Crystals that contain gallium: effective hole mass and minimum direct gap

The following table contains calculated effective hole mass and minimum direct gap for 17 crystals that contain gallium. The calculations used PBEsol as implemented in GPAW 26.7.0. Before these calculations, the structures had been relaxed with PBE.

<table>
<tr><th>crystal</th><th>structure</th><th>hole mass (mₑ)</th><th>minimum direct gap (eV)</th></tr>
<tr><td>AlGa2SbAs2</td><td>Cm</td><td>0.07</td><td>0.3</td></tr>
<tr><td>AlGa2As3</td><td>R3</td><td>0.11</td><td>0.5</td></tr>
<tr><td>Al5GaSb6</td><td>P3m1</td><td>0.12</td><td>0.6</td></tr>
<tr><td>Al5GaAs6</td><td>P3m1</td><td>0.20</td><td>1.1</td></tr>
<tr><td>AlGaInP3</td><td>Imm2</td><td>0.22</td><td>1.3</td></tr>
<tr><td>AlGaInP3</td><td>P3m1</td><td>0.22</td><td>1.0</td></tr>
<tr><td>AlGa4P5</td><td>Imm2</td><td>0.22</td><td>1.6</td></tr>
<tr><td>GaBP2</td><td>R3m</td><td>0.26</td><td>1.1</td></tr>
<tr><td>Al4GaP5</td><td>I-4</td><td>0.31</td><td>2.0</td></tr>
<tr><td>Al3Ga2As3P2</td><td>Imm2</td><td>0.33</td><td>1.3</td></tr>
<tr><td>GaAlN2</td><td>P-4m2</td><td>0.49</td><td>2.7</td></tr>
<tr><td>Al2GaInO6</td><td>R3</td><td>1.81</td><td>2.9</td></tr>
<tr><td>Sc2AlGaO6</td><td>R3</td><td>1.81</td><td>4.4</td></tr>
<tr><td>ScGaN2</td><td>Cm</td><td>1.90</td><td>2.8</td></tr>
<tr><td>Y2GaN3</td><td>P3m1</td><td>2.30</td><td>0.9</td></tr>
<tr><td>ScGaN2</td><td>P3m1</td><td>2.55</td><td>2.2</td></tr>
<tr><td>VGaO4</td><td>Pmc2_1</td><td>2.57</td><td>1.4</td></tr>
</table>

The largest and smallest values of the effective hole mass are those of VGaO4 (2.57 mₑ) and AlGa2SbAs2 (0.07 mₑ). Where the effective hole mass is larger, the minimum direct gap is mostly larger too. Y2GaN3 and AlGa4P5 are one exception. Y2GaN3 has the larger effective hole mass of the two, 2.30 mₑ compared with 0.22 mₑ, while its minimum direct gap, 0.9 eV, is smaller than that of AlGa4P5, 1.6 eV. In addition, VGaO4 has a larger effective hole mass than Al2GaInO6 (2.57 mₑ and 1.81 mₑ, respectively) but a smaller minimum direct gap (1.4 eV and 2.9 eV, respectively), which constitutes a further exception.